Calculated band gap, effective hole mass and effective electron mass of crystals of space group R3m

The table below lists the band gap, effective hole mass and effective electron mass of 6 crystals of space group R3m, as calculated with PBE in VASP 6.6.1. All calculations start from structures that had previously been relaxed with PBEsol.

| crystal | band gap (eV) | hole mass (mₑ) | electron mass (mₑ) |
|---|---|---|---|
| ZrTiSn2O6 | 2.07 | 0.71 | 1.41 |
| ScBN2 | 2.54 | 2.66 | 1.25 |
| TiSnPb2O6 | 2.57 | 0.78 | 0.94 |
| Hf2NiPtGe2 | 0.76 | 0.56 | 0.81 |
| ZnPbTe2 | 0.46 | 0.39 | 0.39 |
| MgCd4Te2Se3 | 0.41 | 0.22 | 0.08 |

The table shows a tendency for effective hole mass and band gap to increase together, though not without exceptions. This does not hold for ScBN2 and TiSnPb2O6. The effective hole mass is 2.66 mₑ for ScBN2 and 0.78 mₑ for TiSnPb2O6, while the band gap is 2.54 eV and 2.57 eV, so the band gap of ScBN2 is smaller. The largest band gap in the table belongs to TiSnPb2O6 (2.57 eV), the smallest to MgCd4Te2Se3 (0.41 eV).

It is generally the case that PBE gives band gaps smaller than those measured. These calculations leave open whether all of the crystals can actually be made, and some of them have so far existed only on paper.